### Films that contain tin, calculated density of states near the Fermi level and work function

Values of density of states near the Fermi level and work function for 17 films that contain tin follow. They were calculated with LDA in CP2K. All calculations used structures relaxed earlier with PBEsol.

```
crystal             crystal structure                     film  DOS within 0.2 eV of the Fermi level (states/eV per atom)  work function (eV)
VCo2Sn(110)                   Heusler                    4.2 Å                                                        1.3               4.883
Ti2Sn(11-20)                 P6_3/mmc                    7.0 Å                                                        1.3               4.531
Ti2HgSn(110)                     Pmmm                    4.8 Å                                                        1.3               4.552
Mn3Sn(0001)                  P6_3/mmc                    4.2 Å                                                        1.2               4.437
Mn5Al3Co10Sn2(110)                  –  10 Å, Sn at the surface                                                        0.9               4.657
Fe5Ge3Sn2(10-10)                    –   7 Å, Sn at the surface                                                        0.8               4.520
Mn2CuSn(100)                     Ama2                    8.6 Å                                                        0.8               4.545
Ni3Sn2(100)                      Pnma                   14.1 Å                                                        0.7               4.702
ZnNiSn2(11-20)                  P-3m1                    4.2 Å                                                        0.6               4.636
Ag3Sn(100)                       Pmmn                    4.8 Å                                                        0.5               4.747
La5Al3Ge5Sn2(110)                   –   8 Å, Sn at the surface                                                        0.5               3.838
GeSn3C2(11-20)                   P3m1                    5.6 Å                                                        0.5               4.685
Al16In3Sn2(100)                     –  14 Å, Sn at the surface                                                        0.4               4.284
CuAg2Sn(010)                   P2_1/m                    6.8 Å                                                        0.3               4.838
Cu2AgSn(001)                     Cmcm                    8.8 Å                                                        0.3               4.836
Si3GeSnC3(11-20)                  R3m                    5.0 Å                                                        0.3               4.688
Na6ZnSn2(010)                    C2/m                    5.4 Å                                                        0.2               2.500
```

Of all entries, VCo2Sn(110) has the largest work function and Na6ZnSn2(010) the smallest work function, at 4.883 eV and 2.500 eV. No clear link between work function and density of states near the Fermi level appears in these data. Although Ti2HgSn(110) and Fe5Ge3Sn2(10-10) have almost equal work function (4.552 eV, 4.520 eV), the density of states near the Fermi level is 1.3 states/eV per atom for Ti2HgSn(110) and 0.8 states/eV per atom for Fe5Ge3Sn2(10-10).